# Table of Young's modulus and mean nearest-neighbour distance for crystals of space group Cmmm

I computed the Young's modulus and mean nearest-neighbour distance of 7 crystals of space group Cmmm at the r2SCAN+rVV10 level with the unnamed plane-wave code, and the table below summarizes the values.

```
crystal    Young's modulus (GPa)  mean nearest-neighbour distance (Å)
ZrSi3O8                    410.6                                1.808
WMo2O9                     286.3                                1.895
W2MoO9                     295.5                                1.896
ZrGe3O8                    322.5                                1.907
Mg3ZnO4                    287.4                                2.094
SrCaZr2O6                  245.1                                2.174
CaZr2PbO6                  229.7                                2.180
```

I obtain the largest mean nearest-neighbour distance for CaZr2PbO6, with 2.180 Å, and the smallest for ZrSi3O8, with 1.808 Å. As a rule, though with some exceptions, I find a lower Young's modulus for crystals whose mean nearest-neighbour distance is larger. This does not hold for ZrGe3O8 and WMo2O9. Although the mean nearest-neighbour distance of ZrGe3O8 is larger (1.907 Å compared with 1.895 Å), its Young's modulus of 322.5 GPa is higher than the 286.3 GPa of WMo2O9.